# Computed densities of states near the Fermi level across crystals of space group I4/mmm

For 9 crystals of space group I4/mmm, we calculated the densities of states near the Fermi level with PBE as implemented in CP2K. The mean atomic mass in the table is not a result of the calculations. It follows directly from the chemical formula.

| crystal | DOS within 0.2 eV of the Fermi level (states/eV per atom) | mean atomic mass (u) |
|---|---|---|
| Ti2Pd | 0.65 | 67 |
| CaRu2Ge2 | 0.47 | 77 |
| HfGa8 | 0.51 | 82 |
| TiGa8 | 0.67 | 67 |
| Hf2CrN3 | 0.31 | 75 |
| Ta3NbRu4 | 0.86 | 130 |
| ZrGa8 | 0.57 | 72 |
| SrPd2As2 | 0.41 | 90 |
| YOs2Si2 | 0.59 | 105 |

Of all crystals listed, Ta3NbRu4 has the highest density of states near the Fermi level (0.86 states/eV per atom), while Hf2CrN3 has the lowest density of states near the Fermi level (0.31 states/eV per atom). No consistent trend connects the mean atomic mass with the density of states near the Fermi level in this table.